Maximum atomic spin moment, work function and density of states near the Fermi level of films with (110) faces

This table collects maximum atomic spin moment, work function and density of states near the Fermi level for 6 films with (110) faces, each calculated with r2SCAN in VASP. Before these calculations, all structures had been relaxed with PBEsol.

| crystal | crystal structure | film | max. spin moment of an atom (μB) | work function (eV) | DOS within 0.2 eV of the Fermi level (states/eV per atom) |
|---|---|---|---|---|---|
| MnAu4(110) | I4/m | 9.1 Å | 4.234 | 4.861 | 0.3 |
| MnAl2Cu(110) | P4/mmm | 4.0 Å | 3.510 | 4.412 | 0.5 |
| FeRh(110) | CsCl type | 6.3 Å | 3.404 | 4.832 | 0.5 |
| Fe4Ni(110) | I4/m | 8.9 Å | 3.143 | 3.920 | 0.8 |
| FeCo2Pt(110) | – | 8 Å, Pt at the surface | 2.952 | 5.247 | 0.7 |
| Ni(110) | fcc | 6.1 Å | 0.832 | 4.457 | 1.4 |

Maximum atomic spin moment ranges from 0.832 μB for Ni(110) up to 4.234 μB for MnAu4(110). As a rule, the entries with a larger maximum atomic spin moment are those with a lower density of states near the Fermi level. Compare Fe4Ni(110) with FeCo2Pt(110). Fe4Ni(110) has the larger maximum atomic spin moment, 3.143 μB against 2.952 μB, and still its density of states near the Fermi level of 0.8 states/eV per atom is higher than the 0.7 states/eV per atom of FeCo2Pt(110).